Point defects in crystals that contain silicon: defect formation energy and maximum shift of a host atom

Here we collect 14 point defects in crystals that contain silicon. For each one the table gives the defect formation energy and maximum shift of a host atom, calculated with MACE-MPA-0+D3(BJ) using MACE 0.3.16.

\begin{tabular}{lrrrr}
\hline
crystal & crystal structure & defect & defect formation energy (eV) & max. shift of a host atom (Å) \\
\hline
Co3IrSi4 & R3 & Co-on-Ir antisite, cell of 32 atoms & 0.023 & 0.09 \\
Si5SnC6 & P3m1 & C-on-Si antisite (site 4 of 5), cell of 48 atoms & 4.110 & 0.30 \\
Si5GeN8 & Pm & N vacancy (site 1 of 8), cell of 27 atoms & 3.830 & 0.32 \\
Si3Ge3N8 & R3 & N vacancy (next to 3 Si), cell of 27 atoms & 4.616 & 0.16 \\
ZrHfSi2O8 & I-4m2 & Hf-on-Si antisite (site 2 of 2), cell of 36 atoms & 1.351 & 0.25 \\
Si2Ge3SnN8 & Pm & N interstitial, cell of 29 atoms & 3.581 & 0.56 \\
Co4Si3Ge & R3 & Co vacancy (next to 6 Co, 1 Ge and 6 Si), cell of 31 atoms & 1.858 & 0.17 \\
SiSe2 & Ibam & Se interstitial, +1.5\% biaxial strain in the (100) plane, cell of 37 atoms & 0.554 & 0.90 \\
Mg2SiO4 & Pbam & O vacancy (3-fold site), cell of 27 atoms & 7.609 & 0.06 \\
Fe4Si3Ge & R3 & Si-on-Fe antisite (next to 6 Fe, 1 Ge and 6 Si), cell of 32 atoms & 1.139 & 0.20 \\
Zr2SiGeO8 & Cmm2 & Zr vacancy (site 2 of 2), cell of 23 atoms & 14.477 & 0.12 \\
SiC & P6\_3mc & Si vacancy (site 3 of 3), cell of 47 atoms & 6.495 & 0.18 \\
Si6GeC5 & P31m & H interstitial, cell of 37 atoms & 1.006 & 0.07 \\
Si2GeN4 & Pm & Ge vacancy (site 1 of 2), cell of 41 atoms & 9.226 & 0.15 \\
\hline
\end{tabular}

- The defect formation energy ranges from 0.023 eV for the Co-on-Ir antisite in Co3IrSi4 up to 14.477 eV for the Zr vacancy in Zr2SiGeO8.
- Knowing the defect formation energy of one of these crystals tells you little about its maximum shift of a host atom.
- Averaged over the 3 crystals that contain oxygen, the defect formation energy is 7.812 eV, compared with 3.313 eV for the rest.

All defects here are neutral. Their energies refer to atoms exchanged with the pure elements.